Using SevenNet with SevenNet-l3i5, I calculated the longitudinal speed of sound and volume per atom of 9 crystals of four elements, and these are the values.

```
crystal      structure  longitudinal speed of sound (km/s)  volume per atom (Å³)
TiZn2GeO6           R3                               7.086                 10.26
YScTi2O7            C2                               7.037                 14.23
LaLuAl2O6       P4/mmm                               6.899                 10.49
AlGaCu2O4         P2/m                               6.590                 10.76
Ba2NbFeO6       P4/mmm                               6.364                 14.01
Ni2Pd2Si3Ge         Pm                               5.219                 14.05
Hf6CoNi3Si6         Cm                               5.132                 15.28
Al3Ga3As5P          Cm                               5.076                 23.14
ZnCdNiSn          P3m1                               3.252                 19.65
```

The volume per atom and the longitudinal speed of sound tend to run against each other: a larger volume per atom mostly comes with a lower longitudinal speed of sound. YScTi2O7 and AlGaCu2O4 go against this. YScTi2O7 has the larger volume per atom of the two (14.23 Å³ against 10.76 Å³), but its longitudinal speed of sound of 7.037 km/s is higher than the 6.590 km/s of AlGaCu2O4.